For 9 crystals that contain tantalum, the density of states near the Fermi level, density and volume per atom were calculated with PBEsol, using VASP. The table collects the results. The mean atomic mass in the table follows from the formula alone and needs no calculation.

```
crystal,structure,mean atomic mass (u),DOS within 0.2 eV of the Fermi level (states/eV per atom),density (g/cm³),volume per atom (Å³)
Ta2WCN2,P-6m2,97.6,0.27,15.227,10.65
Ta3WN4,Imm2,97.8,0.29,15.473,10.50
CaTa2PbO6,I-42m,70.5,0.33,9.221,12.70
Ta4CN3,Cmmm,97.2,0.34,15.138,10.66
TaAlCu2,P4mm,83.8,0.38,10.131,13.73
TaInSe2,P-6m2,113.4,0.38,8.187,23.01
Ta3NbN2,P3m1,110.6,0.39,13.841,13.27
TaPd,P4/mmm,143.7,0.74,15.136,15.76
Ta8Cr,I4/mmm,166.6,1.24,16.286,16.99
```

The volume per atom ranges from 10.50 Å³ for Ta3WN4 to 23.01 Å³ for TaInSe2. There is a tendency for the density of states near the Fermi level to be higher in crystals whose volume per atom is larger.

Compare TaInSe2 with TaPd: a larger volume per atom for TaInSe2 (23.01 Å³ against 15.76 Å³) comes with a lower density of states near the Fermi level (0.38 states/eV per atom against 0.74 states/eV per atom). The 4 crystals that contain nitrogen have a mean volume per atom of 11.27 Å³, the others one of 16.44 Å³.